Values of formation energy and volume per atom calculated for crystals that contain gold

The 11 crystals that contain gold in the table were treated with PBEsol in SIESTA, and their formation energy and volume per atom are given as calculated.

| crystal | formation energy (eV/atom) | volume per atom (Å³) |
|---|---|---|
| NbAu3Se4 (P-43m) | −0.17 | 27.68 |
| Cu2AuSn (P3m1) | 0.25 | 16.48 |
| Sc2AuSn (F-43m) | −0.27 | 20.54 |
| Ga4CuAu (Pmn2_1) | −0.11 | 16.39 |
| Au3W (Fm-3m) | 0.51 | 16.71 |
| In7CuAu4 (P-43m) | −0.10 | 22.74 |
| LuYAu6 (R-3m) | −0.68 | 19.05 |
| LaAu2 (Imma) | −0.76 | 22.90 |
| In2Au2Sn (P-3m1) | −0.11 | 23.35 |
| AlAu2 (I4/mmm) | −0.37 | 16.27 |
| In4Au3 (I4/mmm) | −0.08 | 20.94 |

Ranked by volume per atom, the crystals show no orderly sequence in formation energy. LaAu2 and In2Au2Sn are almost alike in volume per atom, at 22.90 Å³ and 23.35 Å³, while their values of formation energy, −0.76 eV/atom and −0.11 eV/atom, are well apart.